We look at the widths of the top valence band of 12 crystals of two elements. The numbers are calculated, not measured. The method is PBEsol, and the program is the unnamed code. The mean atomic mass follows from the formula, not from the calculations.

```
crystal            top valence band width (eV)  mean atomic mass (u)
TeO2 (P4_12_12)                            0.6                 53.20
SiO2 (P4_12_12)                            0.6                 20.03
Al2O3 (Amm2)                               1.1                 20.39
LiF (zinc blende)                          0.8                 12.97
BaS (rock salt)                            1.1                 84.70
MgO (P4_2/mnm)                             0.5                 20.15
KF (rock salt)                             0.4                 29.05
CaC2 (C2/c)                                0.7                 21.37
BaO (zinc blende)                          1.3                 76.66
BAs (P6_422)                               3.0                 42.87
In2O3 (corundum)                           0.2                 55.53
CaO (P6_3/mmc)                             1.3                 28.04
```

Compare the mean atomic mass with the width of the top valence band. No clear pattern connects the two in this table. BAs has the largest width of the top valence band here, 3.0 eV. In2O3 has the smallest, 0.2 eV.